The table below lists the elastic constant C33, transverse speed of sound and volume per atom of 12 crystals that contain vanadium, calculated with SevenNet-0 in SevenNet. Some of these crystals exist only on paper, and calculations like these cannot tell which of them can be made.

\begin{tabular}{lrrr}
\hline
crystal & C33 (GPa) & transverse speed of sound (km/s) & volume per atom (Å³) \\
\hline
Nb2V3Mo (R-3m) & 260.77 & 2.224 & 15.7 \\
V3Cu2 (I4/mmm) & 300.54 & 2.489 & 13.0 \\
HfTaVC2 (R3m) & 316.75 & 2.474 & 12.8 \\
VMnFe4 (P6\_3mc) & 263.67 & 2.809 & 11.7 \\
Ca2VFeO6 (P4/mmm) & 250.53 & 4.192 & 11.5 \\
Li2V3MnO8 (R3m) & 133.61 & 2.542 & 10.9 \\
Zr2Ti2VN5 (R-3m) & 327.83 & 3.910 & 10.6 \\
ZrHfVO6 (P3m1) & 277.76 & 3.322 & 10.5 \\
Ta3V2N5 (P-6m2) & 663.13 & 2.538 & 10.2 \\
V2W3C5 (P-6m2) & 708.05 & 3.159 & 10.1 \\
HfVO4 (R-3m) & 350.26 & 3.189 & 10.0 \\
VWN2 (P-3m1) & 697.93 & 3.447 & 9.5 \\
\hline
\end{tabular}

At 15.7 Å³, the volume per atom of Nb2V3Mo is the largest in the table, while VWN2 has the smallest, 9.5 Å³. Across the table, volume per atom and elastic constant C33 tend to move in opposite directions: where the volume per atom is larger, the elastic constant C33 is mostly lower. For V3Cu2 and Li2V3MnO8, the tendency is reversed. Although V3Cu2 has the larger volume per atom (13.0 Å³ against 10.9 Å³), its elastic constant C33 of 300.54 GPa is higher than that of Li2V3MnO8, 133.61 GPa.